Calculated band gap and energy above the bulk of sheets that contain sulfur

The table below lists the band gap and energy above the bulk of 19 sheets that contain sulfur, all of which were calculated with rVV10 in VASP.

```
crystal              form  band gap (eV)  energy above the bulk (J/m²)
GeSnS2       single layer           1.52                         0.571
CdSnSeS          2 layers           0.72                         0.397
Pt2Sn2Se5S3  single layer           1.31                         0.388
InS              2 layers           1.01                         0.330
TiSeS        single layer           0.00                         0.428
Hf2SeS3      single layer           0.95                         0.369
ScGe2SbS5    single layer           0.95                         0.440
InGe2SbS5        2 layers           0.47                         0.416
Hf2TiSe4S2   single layer           0.21                         0.391
HfS2         single layer           1.34                         0.374
Sn4TeS7      single layer           0.70                         0.360
AgBP2S6      single layer           1.25                         0.296
V2Pd3S8          2 layers           1.25                         0.476
CoC2S2N2         2 layers           0.00                         0.332
CoSBr        single layer           0.00                         0.378
TiS3             2 layers           0.33                         0.428
Bi4Se3S3         2 layers           0.95                         0.602
PtSn2Se3S3   single layer           0.91                         0.403
Th2SeS5      single layer           1.53                         0.328
```

The energy above the bulk ranges from 0.296 J/m² for AgBP2S6, which has the lowest energy above the bulk, up to 0.602 J/m² for Bi4Se3S3, which has the highest energy above the bulk. The energy above the bulk does not follow the band gap in any obvious pattern across this set of crystals. A mean energy above the bulk of 0.476 J/m² is found for the 3 crystals that contain germanium, against 0.393 J/m² for all the others.